### Computed density of states near the Fermi level and Fermi velocity of crystals that contain molybdenum

Calculated density of states near the Fermi level and Fermi velocity are given here for 9 crystals that contain molybdenum. The method is PBE, and the program is Elk. These calculations start from structures relaxed with r2SCAN. Unlike the other columns, the mean atomic mass follows directly from the formula.

| crystal | structure | mean atomic mass (u) | DOS within 0.2 eV of the Fermi level (states/eV per atom) | mean Fermi velocity (×10⁵ m/s) |
|---|---|---|---|---|
| MoB2 | P6/mmm | 39 | 0.5 | 6.4 |
| MoB | Cmcm | 53 | 0.5 | 5.8 |
| NbMoCN | P4/mmm | 54 | 0.6 | 6.1 |
| NbMoN2 | P-3m1 | 54 | 0.4 | 5.9 |
| Mo2SiC | R-3m | 58 | 0.7 | 4.0 |
| Mo2N | R-3m | 69 | 0.6 | 4.0 |
| TiMo | R-3m | 72 | 1.3 | 4.1 |
| TaMoSi2 | R-3m | 83 | 0.9 | 3.7 |
| AgMo | Cmmm | 102 | 0.7 | 5.5 |

The Fermi velocity is highest for MoB2 (6.4 ×10⁵ m/s). It is lowest for TaMoSi2 (3.7 ×10⁵ m/s). The Fermi velocity and the mean atomic mass tend to move in opposite directions in this table. One exception is AgMo. Its Fermi velocity of 5.5 ×10⁵ m/s exceeds the 4.0 ×10⁵ m/s of Mo2SiC. Its mean atomic mass, 102 u, is nevertheless higher than the 58 u of Mo2SiC.